We consider 18 crystals of space group C2/m. For each of them, maximum zone-centre phonon frequency without LO shift, minimum optical phonon frequency and shear modulus were calculated with SevenNet-0, using SevenNet 0.13.0.

<table>
<tr><th>crystal</th><th>max. phonon at Γ, no LO shift (cm⁻¹)</th><th>min. optical phonon at Γ (cm⁻¹)</th><th>shear modulus (GPa)</th></tr>
<tr><td>Mg2MnB6</td><td>901.90</td><td>170</td><td>108.4</td></tr>
<tr><td>MgHfO3</td><td>772.11</td><td>55</td><td>35.6</td></tr>
<tr><td>TiTaNbO6</td><td>726.68</td><td>33</td><td>70.2</td></tr>
<tr><td>Hf2TiWC4</td><td>685.85</td><td>90</td><td>114.0</td></tr>
<tr><td>ZrAlW2C4</td><td>670.38</td><td>−114</td><td>35.4</td></tr>
<tr><td>GdGaO3</td><td>639.45</td><td>86</td><td>40.0</td></tr>
<tr><td>Ti6CN5</td><td>592.11</td><td>152</td><td>152.8</td></tr>
<tr><td>Li2AlGaO4</td><td>590.16</td><td>198</td><td>69.7</td></tr>
<tr><td>NaLiSc2O4</td><td>535.00</td><td>105</td><td>54.7</td></tr>
<tr><td>LuAg2RuO4</td><td>529.61</td><td>61</td><td>28.2</td></tr>
<tr><td>La4PClO4</td><td>427.26</td><td>39</td><td>18.7</td></tr>
<tr><td>Bi4AsIO4</td><td>383.96</td><td>−62</td><td>25.4</td></tr>
<tr><td>Hf5As5O2</td><td>360.94</td><td>30</td><td>25.3</td></tr>
<tr><td>Co2NiRuSi8</td><td>349.91</td><td>−38</td><td>14.4</td></tr>
<tr><td>MoP2</td><td>349.55</td><td>114</td><td>44.9</td></tr>
<tr><td>CaYbMg4Bi4</td><td>219.40</td><td>27</td><td>10.5</td></tr>
<tr><td>BaYbMg4Bi4</td><td>217.01</td><td>26</td><td>11.0</td></tr>
<tr><td>Zr6CuAu2</td><td>193.06</td><td>55</td><td>19.3</td></tr>
</table>

The maximum zone-centre phonon frequency without LO shift and the shear modulus go roughly hand in hand here. A higher maximum zone-centre phonon frequency without LO shift generally comes with a higher shear modulus. MgHfO3 and Ti6CN5 run against this tendency. Although MgHfO3 has the higher maximum zone-centre phonon frequency without LO shift (772.11 cm⁻¹, compared with 592.11 cm⁻¹ for Ti6CN5), its shear modulus of 35.6 GPa is lower than the 152.8 GPa of Ti6CN5. Next, compare ZrAlW2C4 with NaLiSc2O4. This comparison also goes against the tendency. The maximum zone-centre phonon frequency without LO shift is 670.38 cm⁻¹ for ZrAlW2C4 and 535.00 cm⁻¹ for NaLiSc2O4, so the maximum zone-centre phonon frequency without LO shift of ZrAlW2C4 is higher. The shear modulus is 35.4 GPa for ZrAlW2C4 and 54.7 GPa for NaLiSc2O4. Thus the shear modulus of ZrAlW2C4 is lower than that of NaLiSc2O4. The highest shear modulus in the table belongs to Ti6CN5, at 152.8 GPa. The lowest belongs to CaYbMg4Bi4, at 10.5 GPa.

Look at the signs of the phonon frequencies in the table. A negative value marks an imaginary frequency. Such a frequency tells us that this form of the structure is not stable.